## Calculated minimum optical phonon frequency and band gap of crystals of space group P4/mmm that contain oxygen

For 14 crystals of space group P4/mmm that contain oxygen we compute the minimum optical phonon frequency and band gap with PBEsol in VASP. The table gives the values.

| crystal | min. optical phonon at Γ (cm⁻¹) | band gap (eV) |
|---|---|---|
| HfTiGe2O6 | −248.7 | 1.21 |
| NbInSn2O6 | −242.7 | 1.12 |
| HfGe2SnO6 | −232.8 | 1.46 |
| La2TiRuO6 | −211.8 | 0.00 |
| ZrHfSn2O6 | −180.7 | 1.69 |
| Zr2SnPbO6 | −167.5 | 1.97 |
| NaTi2BiO6 | −164.4 | 1.94 |
| SrCaZr2O6 | −155.2 | 3.28 |
| K2NbSbO6 | −149.8 | 0.57 |
| Ba3ZnP2O | −127.1 | 0.37 |
| Sr2TiNbO6 | −68.5 | 0.00 |
| Sr2InSbO6 | 29.2 | 0.00 |
| LiGaO2 | 126.4 | 1.04 |
| Mg3ZnO4 | 146.2 | 2.55 |

In this table the band gap and the minimum optical phonon frequency show no clear relation. For the 3 crystals that contain hafnium, the mean minimum optical phonon frequency is −220.7 cm⁻¹, compared with −89.6 cm⁻¹ for the rest. Mg3ZnO4 gives the highest minimum optical phonon frequency, 146.2 cm⁻¹. At the other end, HfTiGe2O6 gives −248.7 cm⁻¹.

Band gaps from PBEsol usually come out smaller than measured ones. We list imaginary phonon frequencies as negative numbers. Any negative entry therefore means that the structure is unstable in the given form.